Computed distance to the site's neighbours and substitution energy for point defects in crystals that contain zirconium

We report here the distance to the site's neighbours and substitution energy of 14 point defects in crystals that contain zirconium, as calculated at the PBE level in VASP 6.6.1.

```
crystal    crystal structure                             defect  mean distance to neighbours (Å)  substitution energy (eV)
ZrHfO4                  Cmmm         Ti-doped, cell of 24 atoms                            2.011                       1.8
Y4ZrHfO10               Amm2         Sc-doped, cell of 32 atoms                            2.193                       0.3
Li2ZrO3                 C2/c         Zn-doped, cell of 36 atoms                            2.194                       4.0
ZrHf3N4                Pm-3m         Mo-doped, cell of 32 atoms                            2.275                       3.0
ZrNb3C4                 R-3m         Sc-doped, cell of 32 atoms                            2.287                      -0.6
Zr3VN4                 Pm-3m         Mo-doped, cell of 32 atoms                            2.322                       1.5
Zr3HfN4                 Pmmm          O-doped, cell of 32 atoms                            2.369                      -1.4
Zr2CN                 P4/mmm          O-doped, cell of 32 atoms                            2.396                      -1.8
ZrNbN2                 P-3m1         Se-doped, cell of 32 atoms                            2.454                       4.3
ZrSn2S6                    –  In-doped, sheet, cell of 27 atoms                            2.670                       0.7
ZrTiSi4                 F222         Ta-doped, cell of 36 atoms                            2.725                       0.0
ZrNi5                  F-43m         Ti-doped, cell of 24 atoms                            2.763                       0.6
ZrFePdSi2              I-4m2         Na-doped, cell of 25 atoms                            3.080                       2.3
Zr2AlN              P6_3/mmc         In-doped, cell of 32 atoms                            3.151                       0.1
```

Within this set, the distance to the site's neighbours does not vary with the substitution energy in any systematic way. Defect energies refer to neutral defects and to atoms exchanged with the pure elements.